# A table of mean nearest-neighbour distance and surface energy for films with (111) faces

For 14 films with (111) faces, the mean nearest-neighbour distance and surface energy were computed with PET-OMat-S. The program used was UPET. The table summarises the results.

```
crystal     crystal structure    film  mean nearest-neighbour distance (Å)  surface energy (J/m²)
MnCo3(111)         Cu3Au type   5.9 Å                               2.4417                  2.342
Ag3Pt(111)         Cu3Au type   9.3 Å                               2.8421                  0.911
Ta(111)                   bcc   7.6 Å                               2.6981                  2.542
Co3Mo(111)         Cu3Au type   8.2 Å                               2.4199                  2.344
Cu(111)                   fcc  10.3 Å                               2.5488                  1.424
Mg2Ge(111)       antifluorite   3.7 Å                               2.7313                  0.572
IrSi2(111)           fluorite  13.1 Å                               2.4520                  0.968
Ag(111)                   fcc  21.5 Å                               2.9296                  0.693
FeNi3(111)         Cu3Au type   4.1 Å                               2.4245                  2.045
TiZn3(111)         Cu3Au type   8.9 Å                               2.6660                  1.310
LaB6(111)               Pm-3m  11.9 Å                               1.8368                  1.578
Al3Cu(111)         Cu3Au type   4.5 Å                               2.7019                  0.739
Co3Ag(111)         Cu3Au type   8.5 Å                               2.4705                  1.377
In2Au(111)       antifluorite   7.5 Å                               2.8609                  0.434
```

The table suggests an inverse connection between mean nearest-neighbour distance and surface energy. Crystals with a larger mean nearest-neighbour distance usually show a lower surface energy. Not every crystal fits this picture. For Ta(111) the mean nearest-neighbour distance is 2.6981 Å, which is larger than the 2.4520 Å of IrSi2(111), but for IrSi2(111) the surface energy is 0.968 J/m², and that of Ta(111), 2.542 J/m², is higher.

Of the crystals in the table, Ag(111) has the largest mean nearest-neighbour distance, 2.9296 Å, and LaB6(111) has the smallest, 1.8368 Å. A similar mean nearest-neighbour distance does not imply a similar surface energy, as IrSi2(111) (2.4520 Å, 0.968 J/m²) and FeNi3(111) (2.4245 Å, 2.045 J/m²) show.